The work function and surface energy of 8 films with (100) faces are tabulated below. I obtained them from calculations with PBE, carried out in Quantum ESPRESSO.

```
crystal	crystal structure	film	work function (eV)	surface energy (J/m²)
Sn(100)	I4_1/amd	11.9 Å	4.08	0.382
Li9Al4(100)	P-1	8.7 Å	3.54	0.919
CsFeMoP2(100)	I-4m2	5.9 Å	3.25	0.951
NiPdGe2(100)	Pmn2_1	8.8 Å	4.53	1.211
HfTiSi3Ge(100)	C2	6.5 Å	4.13	1.665
TiMoN(100)	I-4m2	4.2 Å	3.70	1.730
TiMo3N2(100)	Imm2	4.2 Å	3.61	1.980
Ti2N(100)	rutile	14.9 Å	3.29	2.800
```

Comparing work function with surface energy across these crystals gives no recognisable trend. I find the largest work function for NiPdGe2(100), 4.53 eV, and the smallest work function for CsFeMoP2(100), 3.25 eV. I split the table into the 3 crystals that contain molybdenum and the remainder. The mean work function is 3.52 eV in the first group and 3.91 eV in the second.